Listed below are 8 crystals that contain gallium with their elastic constant C13, elastic constant C12, Young's modulus and maximum zone-centre phonon frequency without LO shift, all calculated with PET-OMat-S using UPET 0.3.1.

```
crystal      structure  C13 (GPa)  C12 (GPa)  Young's modulus (GPa)  max. phonon at Γ, no LO shift (cm⁻¹)
Y2GaN3          I4/mmm       98.0      43.88                 238.37                                   694
SrGaNi2Si         I4mm       49.5      17.63                  72.03                                   351
Ga2InBi2P        I-4m2       32.7      24.54                  43.36                                   263
Al3Ga2InSb6       P3m1       20.5      28.98                  61.95                                   307
Ga2Fe9Ge        I4/mmm      109.0      -6.39                 119.14                                   284
AlGa2As2P        I-4m2       47.1      23.01                 102.41                                   377
Sc2Ga2InN5        R-3m       84.8     124.79                 252.05                                   632
VGaC2             P3m1       98.8     142.41                 139.78                                   823
```

In general, the maximum zone-centre phonon frequency without LO shift is higher where the Young's modulus is higher. Ga2Fe9Ge and SrGaNi2Si are one exception to this tendency: Ga2Fe9Ge has the higher Young's modulus (119.14 GPa against 72.03 GPa), yet its maximum zone-centre phonon frequency without LO shift is lower (284 cm⁻¹ against 351 cm⁻¹). A similar exception appears for Sc2Ga2InN5 relative to VGaC2. Its Young's modulus is higher (252.05 GPa against 139.78 GPa), while its maximum zone-centre phonon frequency without LO shift is lower (632 cm⁻¹ against 823 cm⁻¹). Among these crystals, the Young's modulus is highest for Sc2Ga2InN5 (252.05 GPa) and lowest for Ga2InBi2P (43.36 GPa).

The calculations say nothing about whether each crystal can actually be made. Several of them are hypothetical.